### Calculated effective hole mass, effective electron mass and volume per atom of crystals that contain phosphorus

I used VASP with r2SCAN to calculate the effective hole mass, effective electron mass and volume per atom for 14 crystals that contain phosphorus. The table gives the values I obtained.

```
crystal,structure,hole mass (mₑ),electron mass (mₑ),volume per atom (Å³)
AlGaIn2AsP3,Amm2,0.217,0.125,23.518
Li2AsPS6,Cm,1.130,2.390,21.529
Ga5As3P2,Imm2,0.194,0.082,21.693
Al4SbAs2P,Pm,0.294,0.239,23.763
SiP12O20,I23,2.106,0.938,13.413
AlIn4P5,R3m,0.223,0.106,24.619
Li4CdP2,R-3m,0.650,0.505,18.986
AlInSbP,P-4m2,0.169,0.097,27.302
Al2In2AsP3,Amm2,0.265,0.324,23.526
Ga4Sb2AsP,P-42m,0.083,0.040,25.001
In3SbP2,Imm2,0.081,0.039,28.569
Ga2BAsP2,I-4m2,0.216,0.332,17.881
In3AsP2,Cm,0.159,0.056,26.604
Na2Ag7P3,C2/m,0.666,0.244,29.355
```

As far as I can see, the effective electron mass tends to be smaller where the volume per atom is larger, with some exceptions. An example that breaks the pattern is Na2Ag7P3 compared with Ga5As3P2. Its volume per atom (29.355 Å³) is larger than that of Ga5As3P2 (21.693 Å³), and still its effective electron mass (0.244 mₑ) is larger than the 0.082 mₑ of Ga5As3P2.

Of all the crystals in the table, Na2Ag7P3 has the largest volume per atom (29.355 Å³) and SiP12O20 the smallest (13.413 Å³). Although the volume per atom of Li2AsPS6 (21.529 Å³) hardly differs from that of Ga5As3P2 (21.693 Å³), the effective electron mass is 2.390 mₑ in one case and 0.082 mₑ in the other. Calculations of this kind say nothing about whether all of these crystals can be made, and a few of them have only been described on paper.